For 13 crystals of space group Imma that contain fluorine, the table gives the maximum atomic spin moment and lattice parameter a. The values come from calculations with PBE+U, carried out in VASP.

| crystal | max. spin moment of an atom (μB) | a (Å) |
|---|---|---|
| Mn3AgF7 | 4.68 | 7.43 |
| MnFeAg2F7 | 4.64 | 7.61 |
| KNaMn2F7 | 4.58 | 7.54 |
| KMnNiF6 | 3.84 | 7.17 |
| RbAlFeF6 | 3.79 | 7.23 |
| Li2ScFeF7 | 3.78 | 7.61 |
| CrTl2FeF7 | 3.77 | 7.72 |
| CsCoNiF6 | 3.26 | 7.35 |
| CrNiAg2F7 | 2.93 | 7.48 |
| CsCrNiF6 | 2.90 | 7.38 |
| Li2VCoF7 | 2.79 | 7.64 |
| LiNiCuF4 | 1.84 | 5.72 |
| InNiAg2F7 | 1.84 | 7.59 |

No clear trend links the lattice parameter a to the maximum atomic spin moment here. The 4 crystals that contain manganese have a mean maximum atomic spin moment of 4.43 μB. The others average 2.99 μB.